Distance to the site's neighbours, maximum gap near the Fermi level and change in volume per atom in point defects in crystals that contain tin, computed values

This table holds the distance to the site's neighbours, maximum gap near the Fermi level and change in volume per atom of 18 point defects in crystals that contain tin. The numbers come from HSE06 calculations run in the unnamed plane-wave code.

\begin{tabular}{lrrrrr}
\hline
crystal & crystal structure & defect & mean distance to neighbours (Å) & max. gap near the Fermi level (eV) & change in volume (\%) \\
\hline
ZnAg2SnS4 & I-42m & Pb-doped, cell of 32 atoms & 2.51 & 0.955 & 0.7 \\
SnO2 & P4\_2/mnm & Ti-doped, cell of 24 atoms & 1.98 & 3.474 & -1.8 \\
ZnSnAs2 & I-42d & Si-doped, cell of 32 atoms & 2.40 & 0.819 & -2.0 \\
SrSnO3 & Imma & 2.78\% S & 2.36 & 3.002 & 2.1 \\
CdSnO3 & Pnma & 8.33\% Se & 2.52 & 1.445 & 8.4 \\
Cd2SnO4 & Pbam & Ga-doped, cell of 28 atoms & 2.16 & 1.567 & 0.2 \\
Ba2SnO4 & I4/mmm & Nb-doped, cell of 35 atoms & 2.06 & 3.378 & 0.1 \\
Ca3SnO & Pm-3m & Si-doped, cell of 40 atoms & 3.37 & 0.410 & -1.0 \\
CdSiSnO5 & C2/c & Ga-doped, cell of 32 atoms & 1.83 & 2.417 & 1.8 \\
ZnCuAgSnTe4 & I-4 & Ti-doped, cell of 32 atoms & 2.63 & 0.835 & -1.0 \\
Ga4SnSb2Te & I-42m & Cl-doped, cell of 32 atoms & 2.82 & 0.521 & 0.6 \\
Sr4SnO6 & R-3c & Ga-doped, cell of 44 atoms & 2.03 & 3.972 & -0.9 \\
Sn3Pb3Se5S & P3m1 & Sb-doped, cell of 48 atoms & 2.92 & 0.478 & 1.4 \\
SnS2 & Fd-3m & 25\% Si & 2.34 & 1.756 & -6.0 \\
Cu2ZnSnS4 & I-4 & Ru-doped, cell of 40 atoms & 2.33 & 0.923 & -0.3 \\
Si6Ge3Sn & Imm2 & As-doped, cell of 30 atoms & 2.46 & 0.296 & 0.2 \\
ZnSnO3 & R-3 & Se-doped, cell of 40 atoms & 2.49 & 1.540 & 2.3 \\
Cu2ZnSnSe4 & I-4 & Mg-doped, cell of 40 atoms & 2.56 & 0.895 & -0.8 \\
\hline
\end{tabular}

- Ga-doped CdSiSnO5 has the smallest distance to the site's neighbours of all entries. Si-doped Ca3SnO has the largest distance to the site's neighbours.
- As a rule, a larger distance to the site's neighbours comes with a smaller maximum gap near the Fermi level. There may be exceptions.
- Take Ti-doped ZnCuAgSnTe4 and As-doped Si6Ge3Sn. The distance to the site's neighbours of Ti-doped ZnCuAgSnTe4 is larger (2.63 Å vs. 2.46 Å), but its maximum gap near the Fermi level is larger (0.835 eV vs. 0.296 eV). This goes against the trend.
- Similar distance to the site's neighbours does not mean similar maximum gap near the Fermi level. Si-doped ZnSnAs2 has 2.40 Å and SrSnO3 with 2.78% S has 2.36 Å. But the maximum gap near the Fermi level is 0.819 eV for Si-doped ZnSnAs2 and 3.002 eV for SrSnO3 with 2.78% S.